**Calculated formation energy and volume per atom for crystals of four elements**

We calculated the formation energy and volume per atom of 11 crystals of four elements with MACE-MPA-0+D3(BJ), using MACE, and list them in the table. The mean atomic mass listed here follows from the formula and is not an outcome of the calculations.

| crystal | structure | formation energy (eV/atom) | mean atomic mass (u) | volume per atom (Å³) |
|---|---|---|---|---|
| HfMnIrGe | F-43m | −0.444 | 124.57 | 15.0 |
| MgZnHg2S4 | P3m1 | −0.669 | 77.39 | 23.4 |
| ScPb2BiO6 | Pmm2 | −1.810 | 76.43 | 14.9 |
| Zr2Si3GeO12 | P2 | −2.894 | 29.52 | 14.7 |
| Al4As2PN | I-4 | −0.624 | 37.84 | 18.2 |
| InBi2SbTe6 | Pm | −0.222 | 142.01 | 32.4 |
| TiAl2PbO6 | Imm2 | −2.666 | 40.50 | 10.4 |
| YIn2Cu3O6 | C2/m | −1.654 | 50.43 | 14.6 |
| BaSrTi2O6 | Imm2 | −3.347 | 41.67 | 12.6 |
| La2Ti3Ag2O10 | I4/mmm | −2.864 | 46.89 | 12.5 |
| K2NaNb3O9 | P3m1 | −2.635 | 34.93 | 13.2 |

Among these crystals, BaSrTi2O6 has the lowest formation energy, −3.347 eV/atom, and InBi2SbTe6 the highest, −0.222 eV/atom. The volume per atom and the formation energy largely go together: a larger volume per atom usually comes with a higher formation energy.

Not every pair fits, however. Compared with HfMnIrGe, MgZnHg2S4 has the larger volume per atom, 23.4 Å³ against 15.0 Å³, and still its formation energy of −0.669 eV/atom is lower than the −0.444 eV/atom of HfMnIrGe. The 7 crystals that contain oxygen have a mean formation energy of −2.553 eV/atom, against −0.490 eV/atom for the others.